The following table gives the maximum atomic spin moment, distance to the site's neighbours and change in volume per atom of 11 point defects in crystals that contain oxygen. The values are results of PBEsol calculations carried out in VASP.

| crystal | crystal structure | defect | max. spin moment of an atom (μB) | mean distance to neighbours (Å) | change in volume (%) |
|---|---|---|---|---|---|
| MgZnCdO3 | P3m1 | Cu-doped, −1% biaxial strain in the (0001) plane, cell of 24 atoms | 0.57 | 2.135 | 0.100 |
| MgZn4O5 | R3m | 6.67% N | 0.42 | 1.995 | 0.603 |
| TiFeO3 | R-3 | 12.5% Mn | 3.59 | 1.939 | -0.778 |
| Al2O3 | R-3c | Si-doped, cell of 40 atoms | 0.35 | 2.023 | 1.310 |
| ScAl2GaO6 | Imm2 | P-doped, cell of 40 atoms | 0.27 | 2.311 | 4.827 |
| Mg4CdO5 | I-4m2 | 20% N | 0.66 | 2.103 | 2.696 |
| ZnO | wurtzite | As-doped, cell of 36 atoms | 0.26 | 2.320 | 3.833 |
| ZnCdO2 | Cm | 12.5% Cu | 0.57 | 1.980 | -2.268 |
| Ga3InO6 | R3 | 16.7% Zn | 0.12 | 2.071 | 0.721 |
| InAgO2 | R-3m | P-doped, cell of 28 atoms | 0.22 | 2.436 | 3.782 |
| Ti2N2O | Cc | 8.33% C | 0.26 | 2.105 | 0.729 |

The largest change in volume per atom belongs to P-doped ScAl2GaO6 (4.827 %) and the smallest to ZnCdO2 with 12.5% Cu (-2.268 %). Sorting the table by change in volume per atom shows the distance to the site's neighbours increasing for the most part. A departure from this is found for Si-doped Al2O3 and Cu-doped MgZnCdO3. Although the change in volume per atom of Si-doped Al2O3 is larger (1.310 % versus 0.100 %), its distance to the site's neighbours is smaller (2.023 Å versus 2.135 Å).